Table: density and volume per atom of crystals that contain nickel

The following 13 crystals that contain nickel were calculated with PET-MAD-S 1.6 in UPET 0.3.1. The table gives their density and volume per atom. Mean atomic masses are taken from the chemical formulas, not from the calculations.

```
crystal            density (g/cm³)  volume per atom (Å³)  mean atomic mass (u)
Zr2NiPtSn2 (R3m)               9.2                  20.4                 112.3
ZnInNiBi (P3m1)                9.2                  20.3                 112.0
Ni2AuBi (Heusler)             13.8                  15.8                 130.8
La2Ni7 (R-3m)                  8.7                  14.6                  76.5
NiPdSi2 (P2_1/m)               6.9                  13.4                  55.3
NiCu2 (fluorite)               7.8                  13.2                  61.9
Ni2SiGe (Pmn2_1)               7.2                  12.6                  54.5
Al2NiRu (Cmmm)                 7.1                  12.6                  53.4
CoNi2PdSi4 (Pm)                6.6                  12.5                  49.4
AlNi (R-3m)                    5.8                  12.2                  42.8
Ni2Ge (P6_3/mmc)               9.2                  11.5                  63.3
YNi2B2C (I4/mmm)               6.1                  10.8                  40.0
NiCuO2 (I4_122)                6.3                  10.2                  38.6
```

The largest and smallest values of volume per atom are found for Zr2NiPtSn2 (20.4 Å³) and NiCuO2 (10.2 Å³) respectively. Crystals with a larger volume per atom tend to have a higher mean atomic mass as well, though not without exception. Compare Al2NiRu and Ni2Ge: the volume per atom is 12.6 Å³ for Al2NiRu and 11.5 Å³ for Ni2Ge, so Al2NiRu has the larger volume per atom. Its mean atomic mass is nevertheless lower, at 53.4 u against 63.3 u.